We calculated the gap between filled and empty levels, defect formation energy and maximum shift of a host atom of 8 selenium vacancies with rVV10, using the unnamed plane-wave code. The results are collected in the table.

```
crystal	crystal structure	defect	gap between filled and empty levels (eV)	defect formation energy (eV)	max. shift of a host atom (Å)
PtSn3Se8	P-3m1	Se vacancy (site 4 of 4), cell of 35 atoms	0.0	0.994	0.6
W3MoSe8	Imm2	Se vacancy (site 4 of 4), cell of 23 atoms	0.3	2.864	0.1
WMoTe2Se2	P-6m2	Se vacancy, cell of 23 atoms	0.3	3.418	0.1
WMoSe4	P-6m2	Se vacancy (next to 3 W), cell of 23 atoms	0.6	2.916	0.1
GeSb2Te3Se	R3m	Se vacancy, −1.5% biaxial strain in the (0001) plane, cell of 27 atoms	0.1	1.488	0.2
Hf5Se9S	P3m1	Se vacancy (site 3 of 9), cell of 44 atoms	0.0	3.522	0.3
Ga4TeSe3	P3m1	Se vacancy (site 3 of 3), cell of 31 atoms	0.3	2.713	0.6
WMoSe2S2	P3m1	Se vacancy (site 3 of 4), cell of 35 atoms	0.4	2.460	0.0
```

The defect formation energy ranged from 0.994 eV for the Se vacancy in PtSn3Se8 to 3.522 eV for the Se vacancy in Hf5Se9S. Sorting the crystals by maximum shift of a host atom did not bring the defect formation energy into any clear order. Defect energies are for neutral defects, with atoms exchanged with the pure elements.